The table below lists maximum gap near the Fermi level and maximum shift of a host atom for 18 point defects in crystals that contain arsenic, all calculated with PBEsol in VASP.

```
crystal       crystal structure                                                                                      defect  max. gap near the Fermi level (eV)  max. shift of a host atom (Å)
Ga3As2P                    P3m1                                                           Ga interstitial, cell of 25 atoms                                 0.3                          2.350
Al4Ga3As6P                  R3m                                                           As interstitial, cell of 43 atoms                                 0.2                          1.310
Al6SbAs3P2                   Cm                                                  Al vacancy (site 1 of 4), cell of 35 atoms                                 0.4                          0.771
Ca2AsCl                    P3m1                                                           Cl interstitial, cell of 37 atoms                                 1.8                          0.616
Al3GaAsP3                    Cm  P vacancy (next to 2 Al and 2 Ga), −1% biaxial strain in the (001) plane, cell of 31 atoms                                 0.6                          0.574
Al5InAs6                     Cm                                                            O interstitial, cell of 37 atoms                                 1.3                          0.563
Al3SbAsP                   P3m1                                                            O interstitial, cell of 25 atoms                                 0.3                          0.410
Al2InAsP2                  P3m1                                                            O interstitial, cell of 25 atoms                                 1.1                          0.397
Al2Ga3AsP4                   Cm                                                   P vacancy (site 3 of 4), cell of 29 atoms                                 0.8                          0.298
In2AsP                    P-4m2                                                                 P vacancy, cell of 31 atoms                                 0.5                          0.280
Ga4As3P                     R3m                                                           Ga interstitial, cell of 33 atoms                                 0.4                          0.212
Al2GaAs3                   P3m1                                                           Ga interstitial, cell of 25 atoms                                 0.6                          0.192
Al3Ga2As5                   R3m                                           As-on-Ga antisite (site 2 of 2), cell of 30 atoms                                 0.3                          0.183
Al3SbAs2                  I-4m2                                                         Al-on-Sb antisite, cell of 30 atoms                                 0.3                          0.156
Al2Ga3Sb3As2               Imm2                                                         Sb-on-As antisite, cell of 30 atoms                                 0.4                          0.156
CdAs2                    I4_122                                                                Cd vacancy, cell of 23 atoms                                 0.4                          0.074
Al6InAs2P5                 Imm2                                  P-on-As antisite (next to 2 Al and 2 In), cell of 28 atoms                                 1.2                          0.064
B5As2P3                     R3m                                                           Li interstitial, cell of 41 atoms                                 0.9                          0.054
```

Across these crystals, maximum gaps near the Fermi level and maximum shifts of a host atom vary without evident connection. Averaged over the 4 crystals that contain indium, the maximum gap near the Fermi level is 1.0 eV, against 0.6 eV for the rest.